**Summary of band gap and effective hole mass in crystals of space group Cmcm**

The table lists band gap and effective hole mass for 16 crystals of space group Cmcm, calculated with PBEsol in VASP 6.6.1.

```
crystal    band gap (eV)  hole mass (mₑ)
YSc2In2N5          0.478           0.362
ThZnSe3            0.663           0.264
Nb3N5              0.698           0.551
InCl               0.730           0.301
CuAgO              0.762           0.893
Pb2O3              0.920           1.250
Sc2InN3            1.268           0.432
SnSbClO2           1.384           0.826
ScBiSO2            1.411           1.039
Li4PbO4            1.482           1.705
NaAgS              1.651           0.461
CsYHgS3            1.957           0.608
CsAgCl2            2.244           1.270
BaO2               2.467           2.132
SrBiIO2            2.754           1.711
CsSrCl3            5.293           1.566
```

Where the band gap is larger, the effective hole mass is usually larger too. Compared with Pb2O3, NaAgS has a larger band gap (1.651 eV, 0.920 eV) and still a smaller effective hole mass (0.461 mₑ, 1.250 mₑ).

In a further exception, the band gap of CsYHgS3 is larger than that of ScBiSO2, 1.957 eV against 1.411 eV, while its effective hole mass is smaller, 0.608 mₑ against 1.039 mₑ. Values of band gap run from 0.478 eV (YSc2In2N5) up to 5.293 eV (CsSrCl3). For the 3 entries that contain caesium, the mean band gap comes to 3.165 eV, compared with 1.282 eV for the rest.

With PBEsol, calculated band gaps are usually smaller than measured.